For 10 crystals of space group R3m that contain germanium, the minimum direct gaps were calculated with r2SCAN+rVV10 using VASP 6.6.1. The results are collected in the following table. Structural relaxation had been performed separately, with PBEsol, before the values reported here were computed. The column for mean atomic mass requires no calculation, since it is determined by the chemical formula.

\begin{tabular}{lrr}
\hline
crystal & mean atomic mass (u) & minimum direct gap (eV) \\
\hline
GeSn3Te4 & 117.4 & 0.150 \\
GeSnTeSe & 99.5 & 0.265 \\
GeSnTeS & 87.8 & 0.233 \\
Si2GeSn & 61.9 & 0.171 \\
SiGe & 50.4 & 0.672 \\
MgCdGe2O4 & 43.2 & 1.406 \\
Si5Ge2 & 40.8 & 1.310 \\
Si9Ge & 32.5 & 1.737 \\
MgGeN2 & 31.2 & 0.595 \\
Si2GeN4 & 26.4 & 3.150 \\
\hline
\end{tabular}

Among the entries, Si2GeN4 has the largest minimum direct gap, at 3.150 eV, and GeSn3Te4 has the smallest minimum direct gap, at 0.150 eV. The data suggest an inverse link between minimum direct gap and mean atomic mass, in the sense that a lower mean atomic mass is mostly found together with a larger minimum direct gap.

Against this tendency, MgCdGe2O4 has a larger minimum direct gap than MgGeN2 (1.406 eV and 0.595 eV) but a higher mean atomic mass (43.2 u and 31.2 u). Separating out the 4 crystals that contain tin gives a mean minimum direct gap of 0.205 eV for this subset and 1.478 eV for the others.